**Point defects in crystals that contain magnesium and their outward shift of the neighbours, maximum shift of a host atom and gap between filled and empty levels**

The table below lists the outward shift of the neighbours, maximum shift of a host atom and gap between filled and empty levels of 14 point defects in crystals that contain magnesium, all calculated with LDA in SIESTA.

| crystal | crystal structure | defect | mean outward shift of neighbours (Å) | max. shift of a host atom (Å) | gap between filled and empty levels (eV) |
|---|---|---|---|---|---|
| MgTe | Imm2 | Te vacancy, +0.5% biaxial strain in the (110) plane, cell of 31 atoms | -0.41 | 0.47 | 1.891 |
| MgCd2S3 | P3m1 | S vacancy (next to 1 Cd and 3 Mg), cell of 23 atoms | -0.25 | 0.78 | 1.728 |
| CaMg3H8 | Immm | Mg vacancy (site 2 of 2), cell of 23 atoms | -0.17 | 0.80 | 1.384 |
| MgZnO2 | Cm | O vacancy (site 5 of 6), cell of 23 atoms | -0.15 | 0.24 | 2.138 |
| MgZn2O3 | Cmc2_1 | O vacancy (site 2 of 3), cell of 23 atoms | -0.13 | 0.29 | 1.697 |
| MgZnCdTe3 | P3m1 | Te vacancy (next to 1 Cd and 3 Zn), cell of 23 atoms | -0.10 | 1.14 | 1.264 |
| Mg8SiGe3 | Pm-3m | Mg vacancy, cell of 23 atoms | 0.03 | 0.12 | 0.000 |
| MgSe | rock salt | Mg vacancy, cell of 31 atoms | 0.04 | 0.05 | 0.000 |
| Mg3Cd3Te2S4 | Pm | Cd-on-Mg antisite (site 1 of 3), cell of 48 atoms | 0.04 | 0.07 | 1.028 |
| KMgF3 | cubic perovskite | Mg vacancy, cell of 39 atoms | 0.05 | 0.09 | 0.000 |
| Mg2Ge | antifluorite | Mg-on-Ge antisite, cell of 24 atoms | 0.06 | 0.06 | 0.000 |
| MgZnF4 | Cmmm | Mg vacancy, −2% biaxial strain in the (001) plane, cell of 23 atoms | 0.11 | 0.14 | 0.000 |
| Mg2ZnCdO4 | P3m1 | Zn vacancy, cell of 31 atoms | 0.15 | 0.20 | 0.000 |
| MgHgTe2 | R3m | Te-on-Hg antisite, cell of 28 atoms | 0.18 | 0.33 | 0.767 |

If we compare the gap between filled and empty levels with the maximum shift of a host atom, we find that the two rise together for the most part. The O vacancy in MgZnO2 does not fit this tendency: its gap between filled and empty levels is larger than that of the Te vacancy in MgZnCdTe3 (2.138 eV against 1.264 eV), yet its maximum shift of a host atom is smaller (0.24 Å against 1.14 Å). We see the same kind of departure with the Cd-on-Mg antisite in Mg3Cd3Te2S4 and the Zn vacancy in Mg2ZnCdO4. Here the gap between filled and empty levels is larger for the Cd-on-Mg antisite in Mg3Cd3Te2S4 (1.028 eV) than for the Zn vacancy in Mg2ZnCdO4 (0.000 eV), and still the maximum shift of a host atom of the Cd-on-Mg antisite in Mg3Cd3Te2S4 is smaller, at 0.07 Å as opposed to 0.20 Å for the Zn vacancy in Mg2ZnCdO4. Compare the S vacancy in MgCd2S3 with the O vacancy in MgZn2O3. The gap between filled and empty levels is almost equal (1.728 eV against 1.697 eV), while the maximum shift of a host atom is 0.78 Å for the one and 0.29 Å for the other.